Calculated maximum atomic spin moment and density of states near the Fermi level of crystals of the Cu3Au type that contain platinum

This entry collects the maximum atomic spin moment and density of states near the Fermi level of 6 crystals of the Cu3Au type that contain platinum. The values are results of LDA (VWN) calculations performed with FLEUR. Before these calculations, the structures were relaxed with a different method, PBEsol.

| crystal | max. spin moment of an atom (μB) | DOS within 0.2 eV of the Fermi level (states/eV per atom) |
|---|---|---|
| MnPt3 | 3.6 | 0.871 |
| Fe3Pt | 2.4 | 1.391 |
| CoPt3 | 1.9 | 1.383 |
| NiPt3 | 0.7 | 1.613 |
| Ni3Pt | 0.6 | 1.726 |
| Mn3Pt | 0.4 | 1.418 |

At the upper end of the range in density of states near the Fermi level stands Ni3Pt, with 1.726 states/eV per atom. At the lower end stands MnPt3, with 0.871 states/eV per atom. Crystals with a higher density of states near the Fermi level tend, on the whole, to have a smaller maximum atomic spin moment. The tendency does not hold for Fe3Pt and CoPt3. With a density of states near the Fermi level of 1.391 states/eV per atom, Fe3Pt lies above CoPt3 at 1.383 states/eV per atom, yet the maximum atomic spin moment of Fe3Pt is larger, with 2.4 μB against 1.9 μB. A similar density of states near the Fermi level, 1.391 states/eV per atom for Fe3Pt and 1.418 states/eV per atom for Mn3Pt, is accompanied here by a distinct difference in maximum atomic spin moment, 2.4 μB as compared with 0.4 μB.